## Results for films with (0001) faces: mean nearest-neighbour distance and surface energy

The table lists the mean nearest-neighbour distance and surface energy of 10 films with (0001) faces, which we calculate with PET-MAD-S 1.6 in UPET.

| crystal | crystal structure | film | mean nearest-neighbour distance (Å) | surface energy (J/m²) |
|---|---|---|---|---|
| Al(0001) | hcp | 11.7 Å | 2.82 | 0.92 |
| Au(0001) | P6_3/mmc | 7.2 Å | 2.92 | 0.80 |
| Ru(0001) | hcp | 12.7 Å | 2.60 | 2.74 |
| NbSi2(0001) | P6_222 | 10.9 Å | 2.56 | 2.25 |
| TaGe2(0001) | P6_222 | 4.5 Å | 2.64 | 1.63 |
| Ag3Au(0001) | P6_3/mmc | 7.0 Å | 2.90 | 0.91 |
| PtIr3(0001) | P6_3/mmc | 4.5 Å | 2.64 | 2.13 |
| Li3Bi(0001) | P6_3/mmc | 8.5 Å | 2.73 | 0.39 |
| HfC(0001) | P6_3/mmc | 11.6 Å | 2.22 | 1.79 |
| Ga2O3(0001) | R-3c | 6.7 Å | 1.86 | 1.14 |

Sorting by mean nearest-neighbour distance, we find that the surface energy mostly falls as the mean nearest-neighbour distance rises. A case that does not fit is the comparison of Ru(0001) (mean nearest-neighbour distance 2.60 Å, surface energy 2.74 J/m²) with Ga2O3(0001) (mean nearest-neighbour distance 1.86 Å, surface energy 1.14 J/m²), where the larger mean nearest-neighbour distance is accompanied by a higher surface energy.

The mean nearest-neighbour distance barely separates Ru(0001) (2.60 Å) from TaGe2(0001) (2.64 Å), while the surface energy does: 2.74 J/m² against 1.63 J/m². The mean nearest-neighbour distance spans from 1.86 Å for Ga2O3(0001) to 2.92 Å for Au(0001).